Computed work function and density of states near the Fermi level across films that contain aluminium

Using r2SCAN in VASP, the work function and density of states near the Fermi level were calculated for 9 films that contain aluminium, and the results are tabulated below. Each structure had first been relaxed with PBE.

```
crystal	crystal structure	film	work function (eV)	DOS within 0.2 eV of the Fermi level (states/eV per atom)
AlCo(001)	P2_13	9.2 Å	4.542	1.03
Al2Mo(010)	Cmmm	18.2 Å	4.316	0.74
TiTaAl4(010)	Amm2	5.9 Å	4.326	0.56
AlNiAg(110)	I4mm	4.2 Å	4.401	0.55
AlNiCu(010)	Imm2	8.3 Å	4.321	0.49
AlSb(100)	I-4m2	8.2 Å	4.462	0.42
TaAl12(001)	Im-3	7.7 Å	4.241	0.38
Al2Cu(100)	C2/m	20.1 Å	4.274	0.32
Al2PtRh(110)	P4/mmm	8.8 Å	4.845	0.31
```

The data show no evident relation between the density of states near the Fermi level and the work function. The density of states near the Fermi level of AlCo(001) is the highest in the table, at 1.03 states/eV per atom, and that of Al2PtRh(110) the lowest, at 0.31 states/eV per atom.